For 7 lithium-doped crystals we compute the maximum atomic spin moment and maximum gap near the Fermi level with HSE06 in VASP. The table gives the values. The crystal structures stem from an earlier relaxation with r2SCAN.

```
crystal     crystal structure                      defect  max. spin moment of an atom (μB)  max. gap near the Fermi level (eV)
InN                  wurtzite  Li-doped, cell of 36 atoms                              0.31                                 0.3
GaFe2AgTe4              I-42m  Li-doped, cell of 32 atoms                              3.50                                 1.6
BiFeO3                    R3c  Li-doped, cell of 40 atoms                              4.12                                 1.9
GeNi2O4                spinel  Li-doped, cell of 28 atoms                              1.70                                 2.1
SrTiO3                 I4/mcm  Li-doped, cell of 40 atoms                              0.30                                 2.7
Mg2Sn3O8               P6_3mc  Li-doped, cell of 26 atoms                              0.11                                 3.4
ZnSiN2                  I-42d  Li-doped, cell of 32 atoms                              0.16                                 4.1
```

The maximum atomic spin moment spans from 0.11 μB for Li-doped Mg2Sn3O8 to 4.12 μB for Li-doped BiFeO3. Sorting by maximum atomic spin moment, we find that the maximum gap near the Fermi level mostly falls as the maximum atomic spin moment rises. A comparison of Li-doped BiFeO3 and Li-doped InN runs against this tendency. Li-doped BiFeO3 has the larger maximum atomic spin moment of the two (4.12 μB against 0.31 μB), while its maximum gap near the Fermi level (1.9 eV) is larger than that of Li-doped InN (0.3 eV).